# Crystals with the fcc structure: Young's modulus, longitudinal speed of sound and lattice parameter a

I ran MEAM calculations in LAMMPS for 8 crystals with the fcc structure, and the table gives the resulting Young's modulus, longitudinal speed of sound and lattice parameter a.

```
crystal  Young's modulus (GPa)  longitudinal speed of sound (km/s)  a (Å)
Al                        78.5                                6.62   4.04
Co                       230.2                                5.94   3.54
Mg                        47.1                                5.93   4.53
Ir                       561.7                                5.46   3.84
Cu                       137.9                                4.86   3.61
Zr                       106.3                                4.80   4.53
Pd                       137.6                                4.67   3.89
Pt                       184.6                                4.19   3.92
```

On the whole, the lattice parameter a runs against the Young's modulus: where the Young's modulus is higher, the lattice parameter a is usually smaller. Compare Ir with Co. The Young's modulus is 561.7 GPa for Ir and 230.2 GPa for Co, so it is higher for Ir, yet the lattice parameter a of Ir, 3.84 Å, is larger than the 3.54 Å of Co. The highest Young's modulus in the table belongs to Ir (561.7 GPa), and the lowest to Mg (47.1 GPa).